## Density and formation energy of crystals of space group C2 that contain antimony

This table covers 19 crystals of space group C2 that contain antimony. Its columns give the density and formation energy. The numbers come from r2SCAN calculations run in VASP.

```json
[
  {"crystal": "Al2Ga3In4BSb10", "density (g/cm³)": 5.372, "formation energy (eV/atom)": -0.1175},
  {"crystal": "Al2GaIn3Sb4As2", "density (g/cm³)": 6.376, "formation energy (eV/atom)": 0.0276},
  {"crystal": "Al2GaIn2Sb4As", "density (g/cm³)": 5.045, "formation energy (eV/atom)": -0.2658},
  {"crystal": "Mg2Ge2Sb3As", "density (g/cm³)": 4.446, "formation energy (eV/atom)": -0.1821},
  {"crystal": "Al4GaSb2AsP2", "density (g/cm³)": 3.821, "formation energy (eV/atom)": -0.4314},
  {"crystal": "In4B2Sb3As3", "density (g/cm³)": 5.868, "formation energy (eV/atom)": -0.0169},
  {"crystal": "AlGaInSbAs2", "density (g/cm³)": 5.020, "formation energy (eV/atom)": -0.3664},
  {"crystal": "Al3GaIn2Sb2As4", "density (g/cm³)": 4.786, "formation energy (eV/atom)": -0.3843},
  {"crystal": "AlIn3Sb2As2", "density (g/cm³)": 5.273, "formation energy (eV/atom)": -0.3347},
  {"crystal": "Sc2In2Sb3F3", "density (g/cm³)": 4.807, "formation energy (eV/atom)": -1.7222},
  {"crystal": "AlIn3Sb2P2", "density (g/cm³)": 4.891, "formation energy (eV/atom)": -0.2822},
  {"crystal": "Ga2In3Sb5", "density (g/cm³)": 5.579, "formation energy (eV/atom)": -0.2332},
  {"crystal": "Al8Ga2SbAs5P4", "density (g/cm³)": 3.611, "formation energy (eV/atom)": -0.5746},
  {"crystal": "Al2Ga3Sb5", "density (g/cm³)": 4.965, "formation energy (eV/atom)": -0.2391},
  {"crystal": "Al3Ga6InSb2P12", "density (g/cm³)": 3.899, "formation energy (eV/atom)": -0.3127},
  {"crystal": "Cd2Si2SbAs3", "density (g/cm³)": 5.111, "formation energy (eV/atom)": -0.1325},
  {"crystal": "Cd2Sn2Bi3Sb", "density (g/cm³)": 6.732, "formation energy (eV/atom)": 0.0126},
  {"crystal": "Al2In4Sb3As3", "density (g/cm³)": 5.158, "formation energy (eV/atom)": -0.3391},
  {"crystal": "Al2Ga3InSb4As2", "density (g/cm³)": 6.206, "formation energy (eV/atom)": 0.0617}
]
```

Let us start with the density. Cd2Sn2Bi3Sb has the highest density in the table, at 6.732 g/cm³. Al8Ga2SbAs5P4 has the lowest, at 3.611 g/cm³. There is a tendency in the table. Crystals with a higher formation energy generally show a higher density. It holds for most crystals, but not necessarily for all. Be careful with this trend. For Mg2Ge2Sb3As, the formation energy is -0.1821 eV/atom and the density is 4.446 g/cm³. For Al2In4Sb3As3, the formation energy is -0.3391 eV/atom and the density is 5.158 g/cm³. Here the higher formation energy comes with a density that is lower. Now split the table into two groups. 4 crystals contain phosphorus. Their mean density is 4.056 g/cm³. The remaining crystals have a mean density of 5.383 g/cm³.